Sheets that contain antimony: band gap and electron affinity

We look at the band gap and electron affinity of 10 sheets that contain antimony. The numbers are calculated, not measured. The method is LDA, and the program is SIESTA. Before these calculations, all structures had been relaxed with PBE+D3(BJ).

```
crystal,form,band gap (eV),electron affinity (eV)
ScSbTe3,2 layers,0.31,5.160
Sb2Se3,2 layers,0.71,4.490
BiSb3Te3Se3,2 layers,0.40,5.044
Bi5SbTe9,single layer,0.95,4.492
BiSbSe3,single layer,0.69,5.180
BiSbTe3,single layer,0.86,4.521
Bi3SbTe6,2 layers,0.51,4.683
Bi3SbTe3Se3,2 layers,0.40,4.949
InSb2Se4Br,single layer,1.17,4.650
BiSbTe2Se,3 layers,0.32,4.747
```

InSb2Se4Br has the largest band gap here, 1.17 eV. ScSbTe3 has the smallest, 0.31 eV. A larger electron affinity usually means a smaller band gap in this table. The link is a tendency, not an exact one. One exception is BiSbSe3 against BiSbTe2Se. BiSbSe3 has the larger electron affinity (5.180 eV against 4.747 eV). Yet its band gap is larger: 0.69 eV against 0.32 eV. Compare ScSbTe3 with BiSbSe3. The electron affinity is almost equal, 5.160 eV against 5.180 eV. The band gap, however, is 0.31 eV against 0.69 eV. Among the crystals that contain tellurium, 7 in all, the mean band gap is 0.54 eV. Among the remaining ones it is 0.86 eV.